Listed below are 11 crystals that contain gallium together with their transverse speed of sound, density of states near the Fermi level and band gap, as calculated with PBE in SIESTA.

| crystal | transverse speed of sound (km/s) | DOS within 0.2 eV of the Fermi level (states/eV per atom) | band gap (eV) |
|---|---|---|---|
| Ga2Pt (antifluorite) | 1.400 | 0.438 | 0.00 |
| Mg3GaC (Pm-3m) | 3.855 | 0.338 | 0.00 |
| Mg3GaP (Pm-3m) | 2.792 | 0.550 | 0.00 |
| GaAs (rock salt) | 2.075 | 0.585 | 0.00 |
| Mg3GaAs (Pm-3m) | 2.162 | 0.601 | 0.00 |
| GaBi (zinc blende) | 1.709 | 0.116 | 0.00 |
| GaPt3 (Cu3Au type) | 2.071 | 0.712 | 0.00 |
| Na6ZnGa2 (R-3m) | 1.738 | 0.419 | 0.00 |
| GaAuSe2 (R3m) | 1.203 | 0.255 | 0.00 |
| GaInSb2 (R-3m) | 1.429 | 0.622 | 0.00 |
| Mg3GaN (Pm-3m) | 4.020 | 0.311 | 0.00 |

In this table, the density of states near the Fermi level and the transverse speed of sound show no clear relation to each other. The transverse speed of sound is highest for Mg3GaN (4.020 km/s) and lowest for GaAuSe2 (1.203 km/s).

Newcomers should be aware that PBE usually gives band gaps that are smaller than measured values.